## Point defects in crystals that contain tantalum: calculated distance to the site's neighbours and change in volume per atom

The table lists the distance to the site's neighbours and change in volume per atom of 10 point defects in crystals that contain tantalum, calculated with PET-OMAD-S in UPET 0.3.1.

| crystal | crystal structure | defect | mean distance to neighbours (Å) | change in volume (%) |
|---|---|---|---|---|
| TaN | P-62m | Zr-doped, cell of 36 atoms | 2.1041 | 0.5 |
| Ta3SbO10 | Pmm2 | 5% F | 2.0279 | 0.7 |
| TaAl5 | P6_322 | 10% Hg | 2.8920 | 4.2 |
| Ta6GeSn | Pm-3 | As-doped, cell of 32 atoms | 2.8911 | −0.1 |
| TaSi3Ge2C2 | Pm | 12.5% B | 1.9668 | 2.9 |
| TaNO | P2_1/c | 12.5% P | 2.3517 | 5.1 |
| TaNbN2 | P-6 | 16.7% C | 2.1472 | 1.0 |
| TaNbVC3 | P3m1 | Ti-doped, cell of 24 atoms | 2.1761 | −0.9 |
| Ta3Pb | Pm-3n | 4.17% Nb | 3.0856 | 0.0 |
| Ta | bcc | 12.5% Mo | 2.8224 | −2.0 |

Among these crystals, the distance to the site's neighbours is largest for Ta3Pb with 4.17% Nb (3.0856 Å) and smallest for TaSi3Ge2C2 with 12.5% B (1.9668 Å). The change in volume per atom and the distance to the site's neighbours appear unrelated across these crystals.